**Crystals of two elements with their calculated minimum direct gaps**

Listed are 10 crystals of two elements and their minimum direct gaps. The calculations used HSEsol and were carried out in VASP. The structures were relaxed with a different method, PBE, before these calculations. The mean atomic mass is taken from the formula of each crystal. It is not a result of the calculations.

| crystal | minimum direct gap (eV) | mean atomic mass (u) |
|---|---|---|
| Si3N4 (P6_3/m) | 5.836 | 20.0 |
| ZrO2 (P2_1/c) | 5.197 | 41.1 |
| TiO2 (Fd-3m) | 4.715 | 26.6 |
| GeO2 (Fd-3m) | 4.564 | 34.9 |
| SnO2 (I-4) | 3.794 | 50.2 |
| Na2O (Pnma) | 3.141 | 20.7 |
| CuI (wurtzite) | 2.499 | 95.2 |
| Ta2S5 (Pmmn) | 1.864 | 74.6 |
| SiGe (Imm2) | 1.697 | 50.4 |
| Si5Ge3 (Pm) | 0.801 | 44.8 |

The minimum direct gap is largest for Si3N4, at 5.836 eV, and smallest for Si5Ge3, at 0.801 eV. The minimum direct gap mostly runs against the mean atomic mass. A higher mean atomic mass usually comes with a smaller minimum direct gap. ZrO2 and Na2O go against this. Although ZrO2 has the higher mean atomic mass of the two (41.1 u and 20.7 u), its minimum direct gap of 5.197 eV is larger than the 3.141 eV of Na2O. The mean atomic mass of SnO2 is 50.2 u, close to the 50.4 u of SiGe. The minimum direct gap, however, is 3.794 eV for SnO2 and 1.697 eV for SiGe.